### Fermi velocity and formation energy of crystals that contain silver

Values of Fermi velocity and formation energy for 11 crystals that contain silver are given below. They were calculated with Quantum ESPRESSO 7.5 at the PBEsol level.

| crystal | structure | mean Fermi velocity (×10⁵ m/s) | formation energy (eV/atom) |
|---|---|---|---|
| ZnAgN | half-Heusler | 3.0 | 0.73 |
| AgMo | P4/nmm | 4.1 | 0.42 |
| MnFeAgGe | F-43m | 4.4 | 0.28 |
| AlAg | Fd-3m | 9.0 | 0.08 |
| InAg2 | R-3m | 11.5 | 0.02 |
| AgS | C2/c | 6.0 | -0.02 |
| Ag3Pd | Cu3Au type | 8.9 | -0.05 |
| TaAgAs2 | R-3m | 4.1 | -0.05 |
| MgZn2Ag | Heusler | 12.7 | -0.07 |
| NbAgP2 | R-3m | 3.5 | -0.20 |
| InAgS2 | P3m1 | 2.2 | -0.35 |

MgZn2Ag and InAgS2 mark the two ends of the Fermi velocity range. The value is 12.7 ×10⁵ m/s for MgZn2Ag and 2.2 ×10⁵ m/s for InAgS2. In this table the Fermi velocity and the formation energy show no clear relation.